# The volume per atom and formation energy of crystals of space group R3m

The following table gives the calculated volume per atom and formation energy of 12 crystals of space group R3m. The calculations were carried out with PBE in SIESTA.

```
crystal      volume per atom (Å³)  formation energy (eV/atom)
AlGa6Sb7                   30.524                     -0.1703
In4SbP3                    29.155                     -0.1593
Al3Sb2As3P2                27.071                     -0.1142
Ga3In4AsP6                 24.907                     -0.2732
GaBSb2                     24.408                      0.2712
CoAuSe2                    21.676                      0.2438
V2MnCoBi2                  17.954                      0.3293
GaB3As4                    16.541                      0.0538
ZnCdO2                     14.556                     -1.3100
Si6GeC3                    14.392                      0.3320
CaMg2P2O8                  10.788                     -2.4709
SiC                        10.648                     -0.2421
```

No clear relation between the volume per atom and the formation energy can be discerned in this table. The 4 crystals that contain antimony have a mean volume per atom of 27.790 Å³, while the mean for the remaining crystals is 16.433 Å³. The comparison of ZnCdO2 with Si6GeC3 is instructive. With a volume per atom of 14.556 Å³ and 14.392 Å³, respectively, the two are almost alike in this respect, but their formation energies of -1.3100 eV/atom and 0.3320 eV/atom are clearly distinct.

Volumes obtained with PBE are usually slightly larger than the measured ones, so the densities come out slightly too low. Calculations of this kind do not show whether all of these crystals can be made, and some of them exist only on paper.